Using UPET with PET-MAD-S 1.6, we calculated the density and volume per atom of 17 crystals of space group R-3m that contain gallium. The table summarizes the values. The mean atomic mass in the table is not a result of the calculations. It follows directly from the formula.

| crystal | density (g/cm³) | mean atomic mass (u) | volume per atom (Å³) |
|---|---|---|---|
| Li3Ga2 | 3.5 | 32.05 | 15.021 |
| CaGa2 | 4.0 | 59.84 | 24.650 |
| Al2Ga2C3 | 4.5 | 32.78 | 11.979 |
| CaGa2As2 | 4.8 | 65.87 | 23.024 |
| Sc4GaN5 | 4.9 | 31.96 | 10.866 |
| GaAl3N4 | 5.0 | 25.84 | 8.520 |
| LiGaO2 | 5.1 | 27.17 | 8.793 |
| GaAs | 5.2 | 72.32 | 23.003 |
| Ti2GaC | 5.4 | 44.37 | 13.629 |
| Ga2SbBr | 5.6 | 85.28 | 25.506 |
| Al2Ga5N7 | 6.6 | 35.76 | 9.059 |
| GaInSb2 | 6.9 | 107.02 | 25.779 |
| ScGa2InN4 | 6.9 | 44.41 | 10.636 |
| Nb2GaC | 7.6 | 66.89 | 14.536 |
| GaIn3N4 | 8.3 | 58.78 | 11.792 |
| AlGaRh2 | 9.4 | 75.63 | 13.341 |
| Zn4GaInOs2 | 11.7 | 103.32 | 14.655 |

The largest volume per atom in the table belongs to GaInSb2 (25.779 Å³), and the smallest belongs to GaAl3N4 (8.520 Å³). In most cases, a higher mean atomic mass goes together with a larger volume per atom. Compare GaIn3N4 and Li3Ga2: the mean atomic mass is higher for GaIn3N4 (58.78 u as opposed to 32.05 u), yet the volume per atom of GaIn3N4 is smaller, at 11.792 Å³ against 15.021 Å³. The same departure from the tendency is seen for AlGaRh2 relative to CaGa2. AlGaRh2 has a higher mean atomic mass, 75.63 u as opposed to 59.84 u. Its volume per atom is nevertheless smaller, at 13.341 Å³ compared with 24.650 Å³ for CaGa2. Splitting the table by whether the crystals contain nitrogen gives 5 crystals with a mean volume per atom of 10.175 Å³, and a mean of 17.826 Å³ for the rest.